## Crystals of space group Pmm2 that contain iodine compared by density and lattice parameter b

For 6 crystals of space group Pmm2 that contain iodine we have calculated the density and lattice parameter b with PBE, using Quantum ESPRESSO 7.5, and the results are collected in the following table.

| crystal | density (g/cm³) | b (Å) |
|---|---|---|
| BaPbAsI | 4.419 | 5.45 |
| BaPbPI | 4.287 | 5.23 |
| SrPbPI | 4.138 | 4.97 |
| CaPbPI | 4.008 | 4.73 |
| MgCuPI | 3.878 | 4.35 |
| CaMgAsI | 2.963 | 4.79 |

Of the crystals in the table, BaPbAsI has the highest density, 4.419 g/cm³, and CaMgAsI the lowest, 2.963 g/cm³. In most cases, a crystal with a higher density also has a larger lattice parameter b, though this should be read as a tendency rather than a strict rule. Looking closely, CaPbPI and CaMgAsI do not fit the pattern. The density is 4.008 g/cm³ for CaPbPI and 2.963 g/cm³ for CaMgAsI, while the lattice parameter b is 4.73 Å for CaPbPI and 4.79 Å for CaMgAsI, so the lattice parameter b of CaPbPI is smaller.

These calculations do not show whether each crystal here can be made, and a few of them exist only on paper.